This page gathers mean nearest-neighbour distance and density for 18 crystals of space group Amm2. None of these numbers are measured. They come from LDA calculations run in CP2K. Unlike the other columns, the mean atomic mass is taken from the formula and not from the calculations.

```
crystal,mean nearest-neighbour distance (Å),mean atomic mass (u),density (g/cm³)
InB7N8,1.471,18.91,3.21
GaB5P2N4,1.551,20.15,2.83
Al3B3AsN5,1.602,21.53,3.16
Al2B4P3N3,1.650,19.35,2.42
Zn3CdO4,1.963,46.57,5.93
Sc3AlN4,1.976,27.23,3.40
CuSn3O4,2.047,60.46,6.11
Ti2S3O,2.148,34.65,3.66
CdSn3O4,2.153,66.57,6.75
AgGaS2,2.315,60.43,4.80
AlGa3P4,2.342,45.01,3.78
Al4GaIn3As8,2.471,70.09,4.82
Ga5In3As8,2.473,80.78,5.55
ZnCdSeS,2.526,72.21,6.09
Al4Sb3As,2.548,68.52,4.24
Cd4Te3Se,2.707,113.93,5.91
In4Sb3As,2.713,112.44,5.80
ZnHg3Te4,2.713,147.19,7.58
```

If you compare pairs of crystals, the one with the higher mean atomic mass mostly also has the larger mean nearest-neighbour distance. The tendency does not hold for CuSn3O4 and AlGa3P4. The mean atomic mass of CuSn3O4 is 60.46 u and that of AlGa3P4 is 45.01 u, but the mean nearest-neighbour distance of CuSn3O4 (2.047 Å) is smaller than that of AlGa3P4 (2.342 Å).